**Table of elastic constant C13 and density for crystals that contain tungsten**

The table lists the elastic constant C13 and density of 11 crystals that contain tungsten, calculated with PBE in CP2K 2026.2.

\begin{tabular}{lrrr}
\hline
crystal & structure & C13 (GPa) & density (g/cm³) \\
\hline
CaWO4 & I4\_1/amd & 44.46 & 5.1 \\
WPbO4 & I4\_1/amd & 45.42 & 7.0 \\
WSiC2 & P6\_3mc & 115.19 & 8.4 \\
WAs2 & I4/mmm & 32.58 & 9.7 \\
WSiAs & P4/nmm & 121.99 & 10.1 \\
Nb3W & P4/mmm & 155.84 & 11.0 \\
WC & wurtzite & 220.97 & 12.9 \\
WAs & I4\_1md & 153.50 & 13.0 \\
TiW2 & I4/mmm & 152.61 & 14.3 \\
WC & WC type & 168.09 & 15.6 \\
Ta3W & P4/mmm & 172.74 & 17.2 \\
\hline
\end{tabular}

In most cases, a crystal with a higher elastic constant C13 also has a higher density. WPbO4 has a higher elastic constant C13 than WAs2 (45.42 GPa against 32.58 GPa). Its density, at 7.0 g/cm³, is nevertheless lower than the 9.7 g/cm³ of WAs2. A mean elastic constant C13 of 168.08 GPa holds for the 3 crystals that contain carbon, and one of 109.89 GPa for the others.